# Tin-doped crystals and their calculated density of states near the Fermi level and substitution energy

Listed in this table are 8 tin-doped crystals, together with their density of states near the Fermi level and substitution energy. All values were calculated with r2SCAN+rVV10 using the unnamed plane-wave code.

| crystal | crystal structure | defect | DOS within 0.4 eV of the Fermi level (states/eV per atom) | substitution energy (eV) |
|---|---|---|---|---|
| Al7Cu | P2/m | Sn-doped, cell of 32 atoms | 0.4 | 1.0 |
| Ge3Sb2Se6 | R3m | Sn-doped, cell of 33 atoms | 0.1 | -0.8 |
| NiSi | Pnma | Sn-doped, cell of 32 atoms | 0.3 | 1.3 |
| Sc2BiP | P6_3/mmc | Sn-doped, cell of 32 atoms | 0.5 | 0.5 |
| CoSi2 | fluorite | Sn-doped, cell of 24 atoms | 0.2 | 4.1 |
| MgB2 | P6/mmm | Sn-doped, cell of 72 atoms | 0.2 | 2.4 |
| Al6Ni2CuPt | P3m1 | Sn-doped, cell of 30 atoms | 0.2 | 1.1 |
| FeGe2 | I4/mcm | Sn-doped, cell of 24 atoms | 0.4 | 0.3 |

The density of states near the Fermi level and the substitution energy do not appear to be related in any systematic way here.